Crystals that contain lead: density and mean nearest-neighbour distance

The table lists the density and mean nearest-neighbour distance of 12 crystals that contain lead, calculated with PBEsol in CP2K 2026.2. No calculation is needed for the mean atomic mass, which the formula fixes.

| crystal | mean atomic mass (u) | density (g/cm³) | mean nearest-neighbour distance (Å) |
|---|---|---|---|
| PbBPF10 (P-62m) | 34 | 3.97 | 1.62 |
| TiSnPb2O6 (I4mm) | 68 | 8.49 | 2.09 |
| La2TiPbO6 (R-3) | 63 | 6.98 | 2.11 |
| HfPbO3 (R3m) | 87 | 10.25 | 2.12 |
| TiSnPb2O6 (Fm-3m) | 68 | 8.51 | 2.15 |
| Sr2ZrPbO6 (Amm2) | 57 | 6.25 | 2.19 |
| SnPbSbN (P3m1) | 115 | 7.91 | 2.45 |
| PbF2 (fluorite) | 82 | 7.65 | 2.59 |
| Li2SnPbTe4 (I-4) | 106 | 4.83 | 2.81 |
| Hg2Pb2Te3Se (Fmm2) | 160 | 6.70 | 2.83 |
| SiPb (NiAs type) | 118 | 7.67 | 2.96 |
| SnPb2Te2Se (P-3m1) | 145 | 7.45 | 3.15 |

Crystals with a higher mean atomic mass tend to have a larger mean nearest-neighbour distance as well. Compare TiSnPb2O6 (I4mm) and Sr2ZrPbO6: TiSnPb2O6 (I4mm) has the higher mean atomic mass, 68 u against 57 u, yet its mean nearest-neighbour distance of 2.09 Å is smaller than the 2.19 Å found for Sr2ZrPbO6.